## Results for films with (11-20) faces that contain phosphorus: minimum direct gap and ionisation energy

For 8 films with (11-20) faces that contain phosphorus I computed the minimum direct gap and ionisation energy with PBE+D3(BJ) in VASP. The table gives the results. I used structures that had been relaxed beforehand with PBEsol.

```
crystal             crystal structure   film  minimum direct gap (eV)  ionisation energy (eV)
Al3AsP2(11-20)                   P3m1  3.9 Å                    2.266                    5.88
AlInAsP(11-20)                   P3m1  4.1 Å                    2.092                    5.65
GaP(11-20)                   wurtzite  7.7 Å                    1.893                    5.53
Al2SbP(11-20)                    P3m1  4.1 Å                    1.824                    5.48
Al2InP3(11-20)                   P3m1  7.9 Å                    1.587                    5.59
Ga2In3As2P3(11-20)                R3m  8.2 Å                    1.270                    5.10
Ga2PN(11-20)                      R3m  7.0 Å                    1.093                    5.28
BaSrPI(11-20)                     R3m  6.9 Å                    0.793                    3.05
```

- The minimum direct gap and the ionisation energy tend to go together: a larger minimum direct gap mostly comes with a higher ionisation energy.
- This does not hold for GaP(11-20) and Al2InP3(11-20). With 1.893 eV against 1.587 eV, GaP(11-20) has the larger minimum direct gap, yet its ionisation energy is lower: 5.53 eV against 5.59 eV.
- Split by whether they contain aluminium, the crystals give mean minimum direct gaps of 1.942 eV (the 4 that do) and 1.262 eV (the rest).
- At the top of the range in minimum direct gap is Al3AsP2(11-20) with 2.266 eV, at the bottom BaSrPI(11-20) with 0.793 eV.